Effective electron mass and mean nearest-neighbour distance in a set of crystals of space group P-4

The table below gives the effective electron mass and mean nearest-neighbour distance of 11 crystals of space group P-4, calculated with PBEsol in GPAW 26.7.0.

```
crystal      electron mass (mₑ)  mean nearest-neighbour distance (Å)
MgGeAsP                    0.52                               2.4241
Hf3SnSe8                   0.58                               2.5143
NaLi3Ga4S8                 0.33                               2.3502
Ti3SnS8                    1.68                               2.2754
Na6AsPSe8                  0.44                               2.5413
Ge3SnSe8                   0.36                               2.3902
Na6AsPS8                   0.58                               2.3947
AlGa8InAs10                0.03                               2.4699
Si3SnSe8                   0.41                               2.3110
Na3LiGa4S8                 0.29                               2.3900
ZnHgSiSe2S2                0.17                               2.2929
```

There is no clear connection between the effective electron mass and the mean nearest-neighbour distance of these crystals. The mean nearest-neighbour distance is largest for Na6AsPSe8 and smallest for Ti3SnS8, with values of 2.5413 Å and 2.2754 Å.